**Computed bulk modulus, formation energy, Young's modulus and mean nearest-neighbour distance of crystals of space group Cc**

For 10 crystals of space group Cc, bulk modulus, formation energy, Young's modulus and mean nearest-neighbour distance were computed with PET-OMat-S, using UPET 0.3.1, and are collected below.

```
crystal    bulk modulus (GPa)  formation energy (eV/atom)  Young's modulus (GPa)  mean nearest-neighbour distance (Å)
Na3BSe2S                   14                      -0.854                   23.4                                2.322
InAgSeS                    47                      -0.436                   41.2                                2.554
CdSnAsP                    48                      -0.115                   66.8                                2.591
GaIn2AsP2                  58                      -0.273                   84.7                                2.473
Si2Ge3Sn                   61                       0.048                  102.5                                2.458
AlGa2As3                   62                      -0.380                   97.5                                2.485
Ni2BC                     131                       0.194                  122.1                                1.769
PdPt3Si4                  167                      -0.638                  167.1                                2.436
Ni3IrSi4                  176                      -0.544                  183.3                                2.315
FeNi2C                    199                       0.070                  188.7                                1.883
```

There is a general tendency for a higher Young's modulus to come with a higher bulk modulus. Not every pair follows the tendency. The Young's modulus of Si2Ge3Sn is higher than that of AlGa2As3 (102.5 GPa versus 97.5 GPa), while its bulk modulus of 61 GPa is lower than the 62 GPa of AlGa2As3.